What follows are calculated electron affinity, band gap and ionisation energy for 9 films with (11-20) faces. I did the calculations in CP2K at the LDA level. I should mention that the geometries were relaxed beforehand with PBEsol.

```
crystal          crystal structure             film  electron affinity (eV)  band gap (eV)  ionisation energy (eV)
ZnCdO2(11-20)                 P3m1           10.1 Å                     5.5            0.6                   6.115
NaSnN(11-20)                P6_3mc           10.0 Å                     2.9            0.7                   3.627
GaInN2(11-20)                 P3m1           10.1 Å                     5.0            0.7                   5.772
SiGe3Sn2(11-20)               P3m1  8.4 Å, H-capped                     3.4            1.0                   4.423
Ca2SbCl(11-20)                P3m1            4.6 Å                     3.1            1.3                   4.407
MgZnSe2(11-20)                 R3m           12.2 Å                     4.0            1.9                   5.987
ZnS(11-20)                  P6_3mc            9.5 Å                     3.7            2.5                   6.155
MgTe(11-20)               wurtzite            6.8 Å                     3.5            2.6                   6.066
KBrF6(11-20)                   R-3            7.6 Å                     5.3            3.9                   9.104
```

The spread in ionisation energy is set by KBrF6(11-20), at 9.104 eV, and NaSnN(11-20), at 3.627 eV. I see a general trend: a larger electron affinity usually comes with a higher ionisation energy. I'd point out GaInN2(11-20) and ZnS(11-20) as a counterexample. GaInN2(11-20) has an electron affinity of 5.0 eV and ZnS(11-20) one of 3.7 eV, while their ionisation energies are 5.772 eV and 6.155 eV, so the ionisation energy of GaInN2(11-20) is lower.